# Calculated mean nearest-neighbour distance and lattice parameter c for a set of crystals of space group Pmmm that contain phosphorus

For 6 crystals of space group Pmmm that contain phosphorus, the mean nearest-neighbour distance and lattice parameter c listed in the table are results of calculations carried out with GPAW 26.7.0 at the PBEsol level.

```
crystal     mean nearest-neighbour distance (Å)  c (Å)
Nb4P3C                                   2.3619  7.103
TaNb3P4                                  2.4949  7.123
LiLaGeP2                                 2.6054  5.891
LiLaSnP2                                 2.6637  6.244
LiLaPbP2                                 2.6773  6.403
CaMgSnPBr3                               2.8308  5.837
```

The lattice parameter c spans the range from 5.837 Å for CaMgSnPBr3 to 7.123 Å for TaNb3P4. The data suggest that the lattice parameter c is generally smaller in crystals whose mean nearest-neighbour distance is larger. One departure from the trend concerns LiLaPbP2 and LiLaGeP2. Although the mean nearest-neighbour distance of LiLaPbP2 is larger, at 2.6773 Å compared with 2.6054 Å, its lattice parameter c is larger, 6.403 Å against 5.891 Å. A mean lattice parameter c of 6.179 Å is found for the 3 crystals that contain lanthanum, whereas the others reach an average of 6.688 Å.